Worked example: elastic constant C12, Young's modulus and lattice parameter a of crystals of the Cu3Au type

We start from a table of 7 crystals of the Cu3Au type. For each one it gives the elastic constant C12, Young's modulus and lattice parameter a, as calculated with optB88-vdW in CP2K 2026.2.

```
crystal  C12 (GPa)  Young's modulus (GPa)   a (Å)
ScPt3        155.8                 242.86  4.0074
ScPd3        127.1                 165.81  4.0039
NbZn3         85.8                 174.35  3.9503
TiZn3         83.8                 111.27  3.9326
YPb3          44.5                  19.43  4.9387
YIn3          40.5                  62.19  4.6568
SrCa3         13.3                  18.20  5.6290
```

The highest Young's modulus in the table is that of ScPt3, at 242.86 GPa. At the other end stands SrCa3, with 18.20 GPa. As a rule, the Young's modulus and the elastic constant C12 rise together here, although the rule need not hold for every pair. Check NbZn3 and ScPd3 for yourself. NbZn3 has the higher Young's modulus (174.35 GPa, against 165.81 GPa for ScPd3), yet its elastic constant C12 (85.8 GPa) is lower than that of ScPd3 (127.1 GPa).